For 9 crystals that contain tungsten, the Fermi velocity and formation energy were calculated in SIESTA with PW91, and the table collects the results.

<table>
<tr><th>crystal</th><th>structure</th><th>mean Fermi velocity (×10⁵ m/s)</th><th>formation energy (eV/atom)</th></tr>
<tr><td>HfWN</td><td>P3m1</td><td>6.147</td><td>-0.810</td></tr>
<tr><td>W3Mo</td><td>Cmmm</td><td>7.374</td><td>0.002</td></tr>
<tr><td>PtWMo2</td><td>P4/mmm</td><td>5.868</td><td>-0.068</td></tr>
<tr><td>Cu2PtW</td><td>P4/mmm</td><td>2.776</td><td>0.329</td></tr>
<tr><td>WMo2</td><td>Fmmm</td><td>7.113</td><td>0.000</td></tr>
<tr><td>Ta2PtW</td><td>P4/mmm</td><td>3.892</td><td>-0.285</td></tr>
<tr><td>NiW</td><td>P4/mmm</td><td>3.836</td><td>0.058</td></tr>
<tr><td>NbW3</td><td>Cmmm</td><td>7.340</td><td>-0.050</td></tr>
<tr><td>ZrWN2</td><td>R-3m</td><td>5.991</td><td>-1.066</td></tr>
</table>

The lowest Fermi velocity in the table belonged to Cu2PtW (2.776 ×10⁵ m/s), the highest to W3Mo (7.374 ×10⁵ m/s). In this set, the Fermi velocity did not follow the formation energy in any recognisable pattern.